The band gap and formation energy of 9 crystals that contain oxygen were computed with LDA in VASP. The table collects the results. The mean atomic mass follows directly from the formula and was not calculated.

```
crystal,band gap (eV),mean atomic mass (u),formation energy (eV/atom)
SrCaPb2O6 (I-42m),0.33,64,-2.0451
ZrSiO4 (R-3m),1.45,31,-2.9005
BaTaO3 (cubic perovskite),0.00,73,-3.3026
ReMo2O9 (P-3m1),0.00,44,-2.1676
GeO2 (I4/mmm),2.43,35,-1.8359
RbLiO (P6_3/mmc),2.54,36,-1.5687
Gd2MnRuO6 (Fm-3m),0.00,57,-2.5266
NaLi3O2 (Pn-3m),4.17,13,-1.8208
MgCo2O4 (Cmcm),0.34,29,-1.8240
```

Where the formation energy is higher, the band gap is usually larger too. SrCaPb2O6 and ZrSiO4 go against this tendency. The formation energy of SrCaPb2O6 is higher (-2.0451 eV/atom against -2.9005 eV/atom), yet its band gap is smaller (0.33 eV against 1.45 eV). The formation energy of GeO2 (-1.8359 eV/atom) is close to that of NaLi3O2 (-1.8208 eV/atom). The band gap, however, is 2.43 eV for GeO2 and 4.17 eV for NaLi3O2.